## Band gap, ionisation energy and electron affinity for a set of films with (110) faces

The values below are calculated, not measured. They give the band gap, ionisation energy and electron affinity of 13 films with (110) faces, from PBEsol runs in VASP 6.6.1.

```
crystal,crystal structure,film,band gap (eV),ionisation energy (eV),electron affinity (eV)
GaP(110),zinc blende,3.9 Å,1.760,5.572,3.81
Th5Si5Se4O16(110),–,"13 Å, Se at the surface",1.600,5.467,3.87
Ga5In2N7(110),–,"11 Å, In at the surface",0.212,4.740,4.53
Pb2TeSe(110),Pmc2_1,6.3 Å,0.951,4.492,3.54
RbKIBr(110),P4/mmm,10.4 Å,4.063,5.758,1.70
LiCl(110),rock salt,3.6 Å,5.246,6.985,1.74
MgZnHF3(110),Cmcm,9.0 Å,5.158,7.703,2.54
MgSe(110),zinc blende,16.8 Å,2.650,6.304,3.65
YScInN3(110),I4mm,7.0 Å,0.864,3.754,2.89
K2Tl3I5(110),–,"15 Å, K at the surface",1.762,4.909,3.15
SiC(110),zinc blende,"15.4 Å, H-capped",1.554,5.059,3.50
ThSiO4(110),–,"13 Å, O at the surface",4.325,7.089,2.76
In2AsP(110),I-42d,8.4 Å,1.050,5.077,4.03
```

In most cases, a crystal with a larger band gap has a smaller electron affinity. This is a tendency, not a law. Compare GaP(110) and YScInN3(110): band gap 1.760 eV and 0.864 eV, electron affinity 3.81 eV and 2.89 eV. Here the crystal with the larger band gap has the larger electron affinity, against the trend. Split the table in two. The 3 crystals that contain indium have a mean electron affinity of 3.82 eV. The remaining ones average 3.03 eV.